### Computed density of states near the Fermi level, c-axis product of resistivity and mean free path and Young's modulus for crystals of space group P-6m2

The following table gives density of states near the Fermi level, c-axis product of resistivity and mean free path and Young's modulus for 8 crystals of space group P-6m2. The values were obtained with PBEsol, as implemented in the unnamed code.

```
crystal	DOS within 0.2 eV of the Fermi level (states/eV per atom)	c-axis product of resistivity and mean free path (×10⁻¹⁶ Ω m²)	Young's modulus (GPa)
TaW2N3	0.41	10.095	496.27
Mo2BAs	0.38	12.102	348.27
TiAl2Rh	0.81	13.663	191.83
TaMoC2	0.51	18.995	491.41
SrMgSi	0.54	20.293	60.02
Nb2SiC	0.43	29.406	209.04
TaW2C3	0.35	34.076	587.74
Ta2WCN2	0.27	241.624	540.27
```

The density of states near the Fermi level and the Young's modulus tend to run in opposite directions: a higher density of states near the Fermi level usually comes with a lower Young's modulus. The tendency fails for TaW2N3 and Mo2BAs. Although TaW2N3 has the higher density of states near the Fermi level, 0.41 states/eV per atom against 0.38 states/eV per atom, its Young's modulus of 496.27 GPa is higher than the 348.27 GPa of Mo2BAs. The highest Young's modulus belongs to TaW2C3 (587.74 GPa). The lowest belongs to SrMgSi (60.02 GPa).